Worked example with crystals of space group P4/mmm: volume per atom and net spin moment per atom

In this example, VASP and PBEsol were used to calculate the volume per atom and net spin moment per atom for 14 crystals of space group P4/mmm, and the results are collected in the table below.

| crystal | volume per atom (Å³) | net moment per atom (μB) |
|---|---|---|
| LaEuNi2O6 | 10.6 | 0.60 |
| CaSm | 37.7 | 3.38 |
| Zn2Co6SeC | 12.6 | 0.44 |
| CoPd3 | 13.8 | 0.72 |
| Mn3FeNi4 | 11.6 | 2.03 |
| CoPtW6 | 14.9 | 0.00 |
| FeCo2Pt | 11.9 | 1.59 |
| Sr2ZrVO6 | 12.7 | 0.09 |
| Al6CoPtRh4 | 13.0 | 0.01 |
| Eu2TeS | 28.2 | 3.48 |
| LiMg14FeO16 | 9.3 | 0.15 |
| Fe9Pd2Pt | 12.4 | 2.08 |
| VNiPt | 14.5 | 0.22 |
| Mn9Ni2Pt | 11.1 | 0.20 |

It is worth checking whether net spin moment per atom and volume per atom are related. For these crystals, no clear link can be seen. The largest net spin moment per atom belongs to Eu2TeS, at 3.48 μB. At the other end sits CoPtW6, whose net spin moment per atom of 0.00 μB is the smallest in the table.